**Point defects in crystals that contain oxygen: maximum gap near the Fermi level and maximum atomic spin moment**

The table below gives the maximum gap near the Fermi level and maximum atomic spin moment of 8 point defects in crystals that contain oxygen. All values were obtained from PBEsol calculations carried out in CP2K. Structural relaxation had been performed separately, using HSE06, before the properties were calculated.

| crystal | crystal structure | defect | max. gap near the Fermi level (eV) | max. spin moment of an atom (μB) |
|---|---|---|---|---|
| MnNiHO3 | Cmc2_1 | Au-doped, cell of 24 atoms | 0.789 | 3.79 |
| V2O5 | C2/c | 5% N | 0.576 | 0.89 |
| SrCa4O5 | C2/m | P-doped, cell of 30 atoms | 1.969 | 0.74 |
| TaGaO4 | P2/c | P-doped, cell of 24 atoms | 1.243 | 0.48 |
| Li2O | antifluorite | Hg-doped, cell of 48 atoms | 2.210 | 0.37 |
| MgSiO3 | C2/c | Bi-doped, cell of 40 atoms | 2.797 | 0.35 |
| Al2O3 | Pbcn | Hg-doped, cell of 40 atoms | 3.397 | 0.22 |
| Y2O3 | C2/m | Nb-doped, cell of 30 atoms | 3.480 | 0.00 |

At 3.79 μB, the maximum atomic spin moment of Au-doped MnNiHO3 is the largest in the set. The smallest value, 0.00 μB, belongs to Nb-doped Y2O3. The maximum gap near the Fermi level broadly decreases as the maximum atomic spin moment increases across the table. Au-doped MnNiHO3 and V2O5 with 5% N depart from this pattern: with 3.79 μB against 0.89 μB, Au-doped MnNiHO3 has the larger maximum atomic spin moment, yet its maximum gap near the Fermi level of 0.789 eV is larger than the 0.576 eV found for V2O5 with 5% N.